This table holds calculated density, bulk modulus and band gap for 7 crystals of space group Pmm2. The method was PBEsol, run in GPAW. One column is different: the mean atomic mass is taken from the formula, not from the calculations.

| crystal | density (g/cm³) | mean atomic mass (u) | bulk modulus (GPa) | band gap (eV) |
|---|---|---|---|---|
| Al2In2Bi3P | 6.26 | 117.69 | 46 | 0.000 |
| SiGe | 3.90 | 50.36 | 82 | 0.319 |
| SnPbSeS | 6.87 | 109.24 | 48 | 0.000 |
| Si3SnC4 | 4.50 | 31.38 | 197 | 0.835 |
| GaB3As4 | 5.32 | 50.23 | 116 | 0.265 |
| LiScTeS | 4.05 | 52.89 | 55 | 0.000 |
| Cd4TeS3 | 5.24 | 84.18 | 56 | 0.392 |

On the whole, a crystal with a larger band gap also has a higher bulk modulus. This is a tendency, not a law. Cd4TeS3 is an exception. Its band gap is larger than that of GaB3As4 (0.392 eV against 0.265 eV). Yet its bulk modulus is lower: 56 GPa against 116 GPa.

Measured band gaps are usually larger than those calculated with PBEsol.